Here you will find 14 crystals of space group P3m1 that contain carbon with their formation energy, lattice parameter a and density, each value calculated using SCAN as implemented in VASP 6.6.1.

```
crystal    formation energy (eV/atom)  a (Å)  density (g/cm³)
TiSiC2                        -0.2337  3.234            3.568
Si2GeC                         0.3359  3.467            3.832
Si3Sn2C                        0.4002  3.879            4.415
ZrSiC2                        -0.1146  3.374            4.470
HfSi4GeC6                     -0.1240  3.168            5.270
Ge3C                           0.5948  3.612            5.527
GeSn2C                         0.6751  3.936            6.062
Ge2Sn5C3                       0.6940  3.600            6.113
NbVC                          -0.5250  3.013            6.946
HfSiC2                        -0.1908  3.348            7.391
TaSiC2                         0.0456  3.199            7.931
GePb2C                         0.9994  4.098            8.253
TiTaNb2C2                     -0.6334  3.099            8.890
TaNbC                         -0.6147  3.112           11.457
```

- The highest formation energy in the table belongs to GePb2C, at 0.9994 eV/atom. At the other end, TiTaNb2C2 has the lowest formation energy, at -0.6334 eV/atom.
- There is a general tendency for a larger lattice parameter a to go with a higher formation energy. Do not expect it to hold for every pair.
- Compare TiSiC2 with HfSi4GeC6. The lattice parameter a is 3.234 Å for TiSiC2 and 3.168 Å for HfSi4GeC6, so TiSiC2 has the larger lattice parameter a. Even so, its formation energy is lower: -0.2337 eV/atom against -0.1240 eV/atom.
- The 3 crystals that contain niobium have a mean formation energy of -0.5910 eV/atom. The others average 0.2802 eV/atom.